The table lists the band gap and effective electron mass of 6 crystals that contain bismuth, all calculated with PBE in VASP 6.6.1. All calculations start from structures that had been relaxed with LDA.

| crystal | structure | band gap (eV) | electron mass (mₑ) |
|---|---|---|---|
| LuSc2BiO6 | P4/mmm | 1.370 | 0.304 |
| LuAl2BiO6 | P4/mmm | 2.627 | 0.332 |
| Ca2TaBiO6 | I4/m | 2.415 | 0.680 |
| TaSn2BiO6 | I4/m | 1.093 | 0.363 |
| Sr2TaBiO6 | I4/m | 2.588 | 0.592 |
| TaPb2BiO6 | I4/m | 1.253 | 0.387 |

For these crystals, the band gap and the effective electron mass appear unrelated. Ca2TaBiO6 has the largest effective electron mass in the table, 0.680 mₑ, and LuSc2BiO6 has the smallest, at 0.304 mₑ. With almost equal band gaps (2.627 eV and 2.588 eV), LuAl2BiO6 and Sr2TaBiO6 still differ clearly in effective electron mass, at 0.332 mₑ and 0.592 mₑ. Band gaps from PBE usually come out smaller than in measurement. A calculated result does not mean that the crystal can be made. Some of these crystals are so far only on paper.